# Calculated maximum zone-centre phonon frequency without LO shift, band gap and minimum optical phonon frequency of crystals of space group Cm that contain selenium

I calculated the maximum zone-centre phonon frequency without LO shift, band gap and minimum optical phonon frequency of 6 crystals of space group Cm that contain selenium with PBEsol, running VASP, and set out the values in the table below.

| crystal | max. phonon at Γ, no LO shift (cm⁻¹) | band gap (eV) | min. optical phonon at Γ (cm⁻¹) |
|---|---|---|---|
| ZnHgSe2 | 209.5 | 0.000 | 19.4 |
| LiBSe2 | 801.2 | 0.000 | 47.2 |
| Bi3SbTe4Se2 | 162.4 | 0.240 | 34.4 |
| Cd4TeSeS2 | 266.9 | 0.380 | 29.1 |
| CaCu2SnSe3S | 322.5 | 0.402 | 32.8 |
| Zn3CdSe4 | 215.7 | 0.930 | 39.0 |

The band gap gives little indication of the minimum optical phonon frequency here. The two do not appear to be related in any clear way.

As is common with PBEsol, the calculated band gaps are usually smaller than those found in measurements.